The table lists the maximum gap near the Fermi level and maximum atomic spin moment of 17 point defects in crystals that contain sodium, calculated with PBEsol in VASP 6.6.1.

| crystal | crystal structure | defect | max. gap near the Fermi level (eV) | max. spin moment of an atom (μB) |
|---|---|---|---|---|
| NaTaGeO5 | C2/c | Ta vacancy, cell of 31 atoms | 2.3 | 0.949 |
| Na3BiO4 | P2/c | Ge-doped, cell of 32 atoms | 1.9 | 0.378 |
| NaLiNb2O6 | R3 | F interstitial, cell of 41 atoms | 2.0 | 0.351 |
| Na2TaNbO6 | C2 | Nb interstitial, cell of 31 atoms | 2.5 | 0.540 |
| KNa4Cl5 | Immm | Cl vacancy (site 3 of 3), cell of 29 atoms | 3.8 | 0.014 |
| Na2MgC2O6 | R-3 | Pb-doped, cell of 44 atoms | 2.7 | 0.215 |
| Na2CuF4 | P2_1/c | O interstitial, cell of 29 atoms | 2.9 | 0.823 |
| NaFeO2 | P4_12_12 | Ni-doped, cell of 32 atoms | 0.7 | 3.428 |
| Na3AuS2 | R-3c | 12.5% As | 1.7 | 0.276 |
| Na3SbO3 | I-43m | Li interstitial, cell of 29 atoms | 2.4 | 0.029 |
| Na3InP2O8 | C2/m | Sn-doped, cell of 56 atoms | 2.7 | 0.477 |
| Na4TiP2O9 | Cmme | Mg-doped, cell of 32 atoms | 3.6 | 0.503 |
| K2NaCl3 | P-3m1 | 8.33% Se, +1.5% biaxial strain in the (0001) plane | 3.5 | 0.493 |
| NaRhO2 | R-3m | Na vacancy, cell of 27 atoms | 1.2 | 0.102 |
| Na3SbO4 | P-43n | Sn-doped, cell of 32 atoms | 2.2 | 0.161 |
| NaPN2 | I-42d | Ge-doped, cell of 32 atoms | 4.6 | 0.057 |
| NaV3O8 | P2_1/m | 16.7% Hf | 1.3 | 0.399 |

In this table the maximum gap near the Fermi level and the maximum atomic spin moment show no clear relation. Of the crystals listed, Ni-doped NaFeO2 has the largest maximum atomic spin moment (3.428 μB) and the Cl vacancy in KNa4Cl5 the smallest (0.014 μB).